Each row is one of 7 crystals that contain nitrogen, and the columns give the shear modulus, transverse speed of sound and elastic constant C13. The numbers are calculated, using PET-MAD-S 1.6+D3(BJ) as implemented in UPET 0.3.1.

| crystal | structure | shear modulus (GPa) | transverse speed of sound (km/s) | C13 (GPa) |
|---|---|---|---|---|
| Sn3N4 | P6_3/m | 30.1 | 2.3 | 74 |
| InN | wurtzite | 54.2 | 2.8 | 95 |
| SrCa2SbN | P4/mmm | 48.2 | 3.4 | 21 |
| Zr3Si3N8 | R-3m | 82.0 | 4.0 | 147 |
| YSc2InN4 | R-3m | 125.0 | 4.6 | 86 |
| SiGe5N8 | R-3m | 185.2 | 5.4 | 83 |
| Sc3Al4InN8 | R-3m | 172.1 | 5.9 | 87 |

In general, a higher shear modulus comes with a higher transverse speed of sound in this table, with some exceptions. One pair that breaks the pattern is InN and SrCa2SbN. The shear modulus of InN is 54.2 GPa and that of SrCa2SbN is 48.2 GPa, yet the transverse speed of sound of InN, 2.8 km/s, is lower than the 3.4 km/s of SrCa2SbN. The shear modulus is highest for SiGe5N8 (185.2 GPa) and lowest for Sn3N4 (30.1 GPa).